## Computed effective hole mass and band gap for a set of crystals that contain selenium

We calculated the effective hole mass and band gap of 13 crystals that contain selenium with optB88-vdW as implemented in SIESTA, and the values are collected in the table. Prior to these calculations, the structures were relaxed with r2SCAN+D3(BJ). The mean atomic mass was not calculated but followed directly from the formula of each crystal.

```
crystal           hole mass (mₑ)  band gap (eV)  mean atomic mass (u)
HfSnSe2S2 (P3m1)           0.324           0.65                    87
Sn2Se3S (Pc)               1.317           0.72                    84
HfSeS (P2_1/m)             0.295           0.75                    97
GaInSe2 (P3m1)             0.199           0.52                    86
MoSe2 (R3m)                0.935           0.90                    85
BiAsTeSe2 (R3m)            0.297           0.45                   114
Mo2SeS3 (P2_1/m)           0.837           0.80                    61
GaIn3Se3S (P3m1)           0.182           0.51                    85
ScAsTeSe2 (R3m)            0.160           0.38                    81
HfSeS (C2/m)               0.298           0.77                    97
In3Se2S (Cm)               0.182           0.51                    89
ZrSnSe2S2 (P3m1)           0.320           0.57                    72
WMoSe3S (Cm)               0.905           0.88                    91
```

Of the crystals in the table, MoSe2 had the largest band gap (0.90 eV) and ScAsTeSe2 the smallest band gap (0.38 eV). A tendency was seen for the band gap to be larger in crystals with a larger effective hole mass. For Sn2Se3S and Mo2SeS3, the relation was reversed: Sn2Se3S had the larger effective hole mass (1.317 mₑ, compared with 0.837 mₑ), yet its band gap (0.72 eV) was smaller than that of Mo2SeS3 (0.80 eV).